We calculate the formation energy, density and volume per atom of 9 crystals of three elements with MACE-MPA-0, using MACE 0.3.16, and collect the results in the table below. Unlike the other values, the mean atomic mass follows directly from the formula.

```
crystal,structure,formation energy (eV/atom),mean atomic mass (u),density (g/cm³),volume per atom (Å³)
BaBiO3,C2/m,-1.9787,78.9,7.6,17.19
Ga7As6P,R3m,-0.3588,69.2,4.9,23.22
Ti4Co5Ni,P4/mmm,-0.3089,54.5,7.1,12.73
TaNbO5,P2_1/m,-2.8845,50.6,5.8,14.44
TiAl2Co2,I4mm,-0.4890,43.9,5.6,12.99
Sr2SiO4,I4/mmm,-2.9495,38.2,5.1,12.38
K3As5O9,P31m,-1.5741,37.4,2.9,21.10
MgZnO2,C2/c,-2.1395,30.4,5.1,9.91
Na4GeO3,Cc,-1.5356,26.6,2.8,15.96
```

Most crystals that have a higher density also show a higher mean atomic mass. The tendency does not hold for TiAl2Co2 and Ga7As6P. With 5.6 g/cm³ against 4.9 g/cm³, TiAl2Co2 has the higher density, yet its mean atomic mass (43.9 u) is lower than that of Ga7As6P (69.2 u). Although Ga7As6P has the heavier atoms, it has the lower density. Its volume per atom of 23.22 Å³, against 12.99 Å³ for TiAl2Co2, more than makes up for the extra mass. Of all crystals in the table, BaBiO3 has the highest density (7.6 g/cm³) and Na4GeO3 the lowest (2.8 g/cm³).